**Computed band gaps on the k-point mesh of selected crystals of space group Pbam that contain oxygen**

Values of band gaps on the k-point mesh were computed with PBE+U in VASP for 16 crystals of space group Pbam that contain oxygen. They are listed below. Gaps under 0.1 eV are given as zero. The column of mean atomic mass is derived from the formula of each crystal rather than calculated.

```
crystal      mean atomic mass (u)  gap on the k-point mesh (eV)
CrBe2O4                     19.15                          1.06
Sc2Cr4O9                    29.46                          1.93
V2Al2In2O9                  35.30                          1.17
Al2Fe2Sb2O9                 36.88                          2.03
Mn4Sb2O9                    40.48                          0.00
Sr2Ni2O5                    41.40                          0.00
V2In2Sb2O9                  47.94                          1.56
Mn2Al2Bi2O9                 48.39                          1.42
CrCd2O4                     48.69                          0.60
Al2Ni2Bi2O9                 48.89                          0.20
Mn4Bi2O9                    52.11                          0.00
Pr2Ni2O5                    53.24                          2.22
V2Ga2Bi2O9                  53.55                          1.65
Ga2Co2Bi2O9                 54.62                          1.47
MnNiPt2O6                   59.98                          0.00
MnPtPbO4                    74.46                          0.96
```

Comparing the band gap on the k-point mesh with the mean atomic mass for these crystals gives no clear relation.